**Formation energy and volume per atom of crystals that contain indium**

The table below lists formation energy and volume per atom for 17 crystals that contain indium. All values were calculated with PET-OMat-S in UPET.

| crystal | structure | formation energy (eV/atom) | volume per atom (Å³) |
|---|---|---|---|
| LiInTe2 | P-4m2 | -0.6427 | 33.89 |
| InPtSn | P-4m2 | -0.4847 | 22.85 |
| SrInP | P-6m2 | -0.4723 | 27.86 |
| Cs9K3In2As6 | Pm | -0.3893 | 41.89 |
| AlIn2As3 | Cmc2_1 | -0.3111 | 27.36 |
| GaInAg2Te4 | Ama2 | -0.2527 | 33.73 |
| GaIn3As4 | R3m | -0.2395 | 28.22 |
| In2AsP | Cm | -0.2260 | 28.03 |
| Ga2InSb2P | I-4m2 | -0.1322 | 28.75 |
| InNi4Sb | P-6m2 | -0.0802 | 13.98 |
| InAg | R-3m | -0.0013 | 21.44 |
| In2Co | C2/c | 0.0127 | 18.66 |
| In2SbAs | C222 | 0.0180 | 25.96 |
| InNi6Bi | Pmm2 | 0.0488 | 13.46 |
| In6PN5 | Cm | 0.0623 | 17.56 |
| Cr2In | I4/mmm | 0.2857 | 14.81 |
| InRe6GeC2 | P4/mmm | 0.4986 | 14.04 |

- Crystals with a larger volume per atom mostly have a lower formation energy. It is a tendency, not a strict rule.
- Against this, Ga2InSb2P has a larger volume per atom than InPtSn (28.75 Å³ against 22.85 Å³). Its formation energy, -0.1322 eV/atom, is higher than that of InPtSn, -0.4847 eV/atom.
- InNi4Sb and InRe6GeC2 have nearly the same volume per atom, 13.98 Å³ and 14.04 Å³. Their formation energy differs clearly, -0.0802 eV/atom against 0.4986 eV/atom.